## Calculated ionisation energy, electron affinity and minimum direct gap for films that contain copper

The table below lists the ionisation energy, electron affinity and minimum direct gap of 8 films that contain copper, as calculated with HSE06 in VASP. The geometries entering these calculations come from an earlier relaxation with PBE.

```
crystal        crystal structure    film  ionisation energy (eV)  electron affinity (eV)  minimum direct gap (eV)
LaCuSO(11-20)              P-6m2   6.0 Å                    4.38                    1.60                      3.5
Cu3I2Br(100)                Imm2   8.5 Å                    5.79                    2.84                      2.9
Cu2HgI4(101)               I-42m  11.1 Å                    6.19                    4.14                      2.0
GaCuSe2(110)               I-42d   8.0 Å                    5.88                    3.88                      2.0
Cu2O(111)                  Pn-3m   7.4 Å                    5.79                    3.91                      1.9
GaCuTe2(110)               I-42d   8.6 Å                    5.34                    3.67                      1.8
CuSbSe2(010)                Pnma  10.1 Å                    5.61                    4.44                      1.6
InCuSe2(100)              Pmn2_1   4.1 Å                    5.60                    4.24                      1.4
```

On the whole, the crystals with the larger electron affinity are those with the smaller minimum direct gap. Not every pair follows this pattern. For Cu2HgI4(101) the electron affinity is 4.14 eV and for GaCuTe2(110) it is 3.67 eV, so Cu2HgI4(101) has the larger electron affinity, yet the minimum direct gap of Cu2HgI4(101), 2.0 eV, is larger than the 1.8 eV of GaCuTe2(110).